# Table of formation energy and elastic constant C13 for crystals that contain silver

The table lists formation energy and elastic constant C13 for 10 crystals that contain silver, calculated with SevenNet-0 in SevenNet 0.13.0.

| crystal | structure | formation energy (eV/atom) | C13 (GPa) |
|---|---|---|---|
| Ta2Cu3Ag | P3m1 | 0.24 | 79 |
| TaNbAg2O6 | R-3 | -1.91 | 132 |
| Ca3Ag3As2P | P-62m | -0.76 | 43 |
| In2CuAg | P3m1 | 0.11 | 54 |
| LaAgTe2 | R-3m | -0.97 | 26 |
| Al4CoAgRu2 | R-3m | -0.51 | 125 |
| Ag6Si2B | P-62m | 0.40 | 60 |
| AgHg2N | P4/mmm | 0.88 | 18 |
| Ga2CuAgSe4 | I-4 | -0.47 | 45 |
| TiCo2Ag | P-6m2 | 0.10 | 99 |

Elastic constant C13 ranges from 18 GPa for AgHg2N to 132 GPa for TaNbAg2O6. From these data, no systematic connection between elastic constant C13 and formation energy can be stated.

Synthesizability is outside the scope of these calculations, and some of the crystals exist only on paper.